**Table of computed volume per atom, Young's modulus and bulk modulus for crystals that contain lanthanum**

We compute the volume per atom, Young's modulus and bulk modulus of 11 crystals that contain lanthanum with PBEsol, using SIESTA 5.4.2, and collect the results in the table below. The mean atomic mass column reflects the composition only and is not a result of the calculations.

| crystal | structure | volume per atom (Å³) | mean atomic mass (u) | Young's modulus (GPa) | bulk modulus (GPa) |
|---|---|---|---|---|---|
| La3AlGe | Pm-3m | 36.00 | 103 | 58 | 43.12 |
| LaAs | P6_3/mmc | 34.96 | 107 | 34 | 57.77 |
| La2I3Br3 | P-6 | 33.85 | 112 | 39 | 29.65 |
| La3In | Cu3Au type | 31.39 | 133 | 57 | 44.37 |
| La3InB | Pm-3m | 29.18 | 108 | 68 | 49.56 |
| LaIn3 | Cu3Au type | 26.16 | 121 | 80 | 57.48 |
| LaMg3 | Fm-3m | 25.60 | 53 | 67 | 38.68 |
| LaZnSi | P6_3/mmc | 21.76 | 77 | 157 | 87.44 |
| LaAl2Ni | Cmmm | 19.88 | 63 | 115 | 87.14 |
| LaCoSeO2 | Pmm2 | 15.51 | 62 | 120 | 111.64 |
| LaCN2F | Cmcm | 13.05 | 40 | 114 | 109.01 |

A larger volume per atom mostly goes with a lower Young's modulus in this set. LaZnSi and LaCN2F illustrate a departure: the volume per atom is 21.76 Å³ for LaZnSi and 13.05 Å³ for LaCN2F, but the Young's modulus of LaZnSi (157 GPa) is higher than that of LaCN2F (114 GPa). The Young's modulus ranges from 34 GPa for LaAs to 157 GPa for LaZnSi.